For 8 crystals of space group R-3m that contain oxygen, the density, static permittivity and refractive index were calculated with r2SCAN+D3(BJ)-ATM in the unnamed code. The values are given below.

```
crystal,density (g/cm³),static relative permittivity,long-wavelength refractive index
NaYO2,4.382,13.1,1.83
YCuO2,5.036,10.2,2.16
Ba2CuO2F,5.069,11.0,1.88
AlGaCu2O4,5.790,9.4,2.32
YAgO2,5.802,9.8,2.15
GaCuO2,6.340,9.8,2.34
YAuO2,8.056,11.0,2.27
AlGaAu2O4,10.011,11.8,2.74
```

Where the refractive index is higher, the density is mostly higher too. Against the tendency, the density of YCuO2 is lower than that of Ba2CuO2F (5.036 g/cm³ against 5.069 g/cm³), although YCuO2 has the higher refractive index (2.16 against 1.88).

The 3 crystals that contain gallium have a mean density of 7.380 g/cm³, the others one of 5.669 g/cm³. The highest density in the table is found for AlGaAu2O4 (10.011 g/cm³), the lowest for NaYO2 (4.382 g/cm³).